The following table collects volume per atom and formation energy for 10 crystals of space group P4/mmm. These are calculated values, obtained with LDA using SIESTA 5.4.2. The mean atomic mass in the table is not a result of the calculations. It follows directly from the formula.

| crystal | volume per atom (Å³) | mean atomic mass (u) | formation energy (eV/atom) |
|---|---|---|---|
| SrCaZr2O6 | 13.620 | 41 | -3.68 |
| Ca2MgPN | 17.871 | 30 | -1.27 |
| Ca2MgAsN | 18.362 | 39 | -1.33 |
| Ca2MgSbN | 19.657 | 48 | -1.29 |
| GaInSb2 | 25.267 | 107 | 0.04 |
| NiPd2Sn | 14.384 | 98 | -0.36 |
| Ba2ZrPbO6 | 14.889 | 67 | -2.93 |
| Hf2SnPbO6 | 13.518 | 78 | -2.90 |
| InAg6Si | 16.581 | 99 | 0.03 |
| BaNaTi2O6 | 11.739 | 35 | -3.24 |

If we compare the volume per atom with the formation energy, we see a general tendency for a larger volume per atom to come with a higher formation energy. We should not read too much into this tendency. For Ca2MgAsN the volume per atom is 18.362 Å³ and for NiPd2Sn it is 14.384 Å³, so Ca2MgAsN has the larger volume per atom. Its formation energy, however, is lower, at -1.33 eV/atom against -0.36 eV/atom. The series Ca2MgPN 17.871 Å³, Ca2MgAsN 18.362 Å³, Ca2MgSbN 19.657 Å³ differs in a single element, taken further down the same group each time. Along it the volume per atom grows at every step.